Distance to the site's neighbours and density of states near the Fermi level for a set of point defects in crystals that contain boron

Given: the distance to the site's neighbours and density of states near the Fermi level of 18 point defects in crystals that contain boron, as calculated with r2SCAN in the unnamed plane-wave code.

```
crystal	crystal structure	defect	mean distance to neighbours (Å)	DOS within 0.4 eV of the Fermi level (states/eV per atom)
Mo3B	Cmcm	C-doped, cell of 24 atoms	2.324	0.603
Re7B3	P6_3mc	16.7% S	2.304	0.537
Fe5SiB2	I4/mcm	C-doped, cell of 32 atoms	2.123	0.531
CoMo3B3	Cmcm	Pd-doped, cell of 42 atoms	2.157	0.435
VB2	P6/mmm	Ta-doped, cell of 24 atoms	2.343	0.378
ThCr2B6	Immm	16.7% F	2.196	0.346
ThOs2B2	Fddd	12.5% Ir	2.152	0.343
NbB2	P6/mmm	Zr-doped, cell of 24 atoms	2.471	0.312
Th3B2C3	P2/m	O-doped, cell of 32 atoms	1.390	0.293
CaB3C3	R3m	Ce-doped, cell of 28 atoms	2.727	0.280
Ta3B4	Immm	C-doped, cell of 35 atoms	1.831	0.271
Ta5B6	Cmmm	16.7% N	2.145	0.256
AlGaW2B2	Amm2	Pb-doped, cell of 30 atoms	2.551	0.216
AgBF5	P4/n	2.5% O	1.917	0.194
TaZnB4	Pmmm	Cd-doped, cell of 24 atoms	2.504	0.171
HfB2	P6/mmm	S-doped, cell of 54 atoms	1.990	0.169
ZrB2	P6/mmm	W-doped, cell of 24 atoms	2.500	0.168
B13C2	R-3m	1.92% N	1.783	0.140
```

Of these, Ce-doped CaB3C3 has the largest distance to the site's neighbours (2.727 Å) and O-doped Th3B2C3 the smallest distance to the site's neighbours (1.390 Å). Sorting by distance to the site's neighbours does not sort the crystals by density of states near the Fermi level in any clear way. Those that contain thorium, 3 in all, average 1.913 Å in distance to the site's neighbours. The remaining crystals average 2.245 Å.